**Values of heat capacity at 300 K, Young's modulus and volume per atom for crystals of space group P-3m1 that contain gold**

Here you'll find 8 crystals of space group P-3m1 that contain gold. For each, the heat capacity at 300 K, Young's modulus and volume per atom were calculated with PBEsol in VASP.

```
crystal   isobaric heat capacity at 300 K (J/(K·mol of atoms))  Young's modulus (GPa)  volume per atom (Å³)
RbAu3Se2                                                  25.0                     19                 28.03
CsAu3Se2                                                  25.1                     16                 29.56
Y3Cu2Au                                                   25.3                     96                 20.95
Sc3AuRh2                                                  24.6                    111                 17.15
KAu3Se2                                                   25.1                     20                 26.98
Y3CuAu2                                                   25.4                     93                 21.70
Sc3AuPt2                                                  25.1                    112                 17.85
Sc3Au2Pt                                                  25.3                    113                 18.36
```

On the whole, a larger volume per atom goes along with a lower Young's modulus in this table. Compare Sc3Au2Pt with Sc3AuRh2. Although the volume per atom of Sc3Au2Pt is larger (18.36 Å³ against 17.15 Å³), its Young's modulus is higher, at 113 GPa against 111 GPa. Among these, Sc3Au2Pt has the highest Young's modulus (113 GPa) and CsAu3Se2 has the lowest Young's modulus (16 GPa).